This entry records calculated band gap and electron affinity for 10 films with (11-20) faces. All values were obtained with PBEsol as implemented in the unnamed plane-wave code.

| crystal | crystal structure | film | band gap (eV) | electron affinity (eV) |
|---|---|---|---|---|
| ZnSnSbAs(11-20) | R3m | 10.6 Å | 0.4 | 4.49 |
| Al2SbP(11-20) | R3m | 18.5 Å | 0.3 | 4.44 |
| MgTe(11-20) | NiAs type | 12.5 Å | 1.3 | 4.37 |
| Cd2TeSe(11-20) | P3m1 | 13.3 Å | 1.1 | 4.30 |
| AlGa3InP5(11-20) | R3m | 7.8 Å | 1.2 | 4.23 |
| Zn7Al7As2P5S7(11-20) | – | 13 Å, As at the surface | 1.7 | 4.09 |
| GaAlN2(11-20) | R3m | 6.3 Å | 2.0 | 3.78 |
| Si2GeSn(11-20) | R3m | 10.2 Å, H-capped | 0.8 | 3.61 |
| CuAgI2(11-20) | P3m1 | 4.3 Å | 2.1 | 2.94 |
| Gd2O3(11-20) | – | 7 Å, Gd at the surface | 2.3 | 1.72 |

The largest electron affinity in the table belongs to ZnSnSbAs(11-20), at 4.49 eV. The smallest belongs to Gd2O3(11-20), at 1.72 eV. There is a general tendency for the electron affinity to be smaller in crystals whose band gap is larger. The tendency does not hold for MgTe(11-20) and Si2GeSn(11-20). Although the band gap of MgTe(11-20) is larger (1.3 eV, compared with 0.8 eV), its electron affinity of 4.37 eV is larger than the 3.61 eV of Si2GeSn(11-20).